The following table gives the surface energy, work function and mean nearest-neighbour distance of 14 films with (110) faces, as calculated in CP2K with PBE.

| crystal | crystal structure | film | surface energy (J/m²) | work function (eV) | mean nearest-neighbour distance (Å) |
|---|---|---|---|---|---|
| Ta(110) | bcc | 9.4 Å | 2.407 | 4.973 | 2.78 |
| LiPd(110) | CsCl type | 6.2 Å | 1.050 | 3.954 | 2.55 |
| BAs(110) | zinc blende | 5.1 Å | 1.471 | 5.535 | 2.06 |
| Mo(110) | bcc | 6.7 Å | 2.961 | 4.159 | 2.68 |
| NbP(110) | I4_1md | 3.5 Å | 2.074 | 4.353 | 2.47 |
| ScInN2(110) | P4/mmm | 9.1 Å | 0.865 | 3.918 | 2.23 |
| W(110) | bcc | 11.3 Å | 3.358 | 4.764 | 2.70 |
| NiPdSiGe(110) | Pmm2 | 9.3 Å | 0.718 | 4.511 | 2.43 |
| Sn(110) | I4_1/amd | 6.3 Å | 0.557 | 4.041 | 3.04 |
| LiPb(110) | CsCl type | 12.6 Å | 0.458 | 3.809 | 3.09 |
| PdIr(110) | P4/mmm | 3.9 Å | 2.102 | 5.230 | 2.59 |
| Nb(110) | bcc | 9.4 Å | 2.037 | 4.573 | 2.78 |
| Sc2ZnPt(110) | Heusler | 4.6 Å | 1.167 | 3.635 | 2.67 |
| TaAs(110) | I4_1md | 6.1 Å | 1.849 | 4.144 | 2.59 |

Of the crystals in the table, LiPb(110) has the largest mean nearest-neighbour distance, at 3.09 Å, and BAs(110) has the smallest, at 2.06 Å. In this table, the mean nearest-neighbour distance and the work function show no clear relation to each other.